**Computed maximum shift of a host atom and outward shift of the neighbours for silicon vacancies**

This table gives the maximum shift of a host atom and outward shift of the neighbours of 11 silicon vacancies. All values were calculated with GFN1-xTB using tblite.

```
crystal,crystal structure,defect,max. shift of a host atom (Å),mean outward shift of neighbours (Å)
Si3Ge5,P3m1,"Si vacancy (site 1 of 3), cell of 31 atoms",0.185,-0.12
SiGe,C2/m,"Si vacancy (site 2 of 3), cell of 35 atoms",0.250,-0.08
Si3GeSnC3,P3m1,"Si vacancy (site 1 of 3), cell of 31 atoms",0.255,0.24
SiC,P6_3mc,"Si vacancy (site 2 of 2), −1.5% biaxial strain in the (0001) plane, cell of 31 atoms",0.274,0.24
SiGe5Sn2,R3m,"Si vacancy, cell of 31 atoms",0.652,-0.62
Si5Sn3,Amm2,"Si vacancy (site 1 of 4), cell of 31 atoms",0.688,-0.53
Si2GeSn,P3m1,"Si vacancy (next to 1 Si and 3 Sn), cell of 35 atoms",0.697,-0.69
Si5SnC6,Pm,"Si vacancy (site 3 of 5), cell of 23 atoms",0.752,0.36
Si6GeSn,Pm,"Si vacancy (site 2 of 6), cell of 31 atoms",0.898,0.25
Si5Sn,P-3m1,"Si vacancy (site 5 of 5), cell of 35 atoms",1.921,-0.56
SiGe2Sn,Cm,"Si vacancy (site 2 of 3), cell of 23 atoms",2.285,-0.58
```

In this table I see no clear relation between the outward shift of the neighbours and the maximum shift of a host atom. I obtain the largest outward shift of the neighbours for the Si vacancy in Si5SnC6, with 0.36 Å, and the smallest for the Si vacancy in Si2GeSn, with −0.69 Å. Separating the 3 crystals that contain carbon from the rest gives mean outward shifts of the neighbours of 0.28 Å and −0.37 Å, respectively.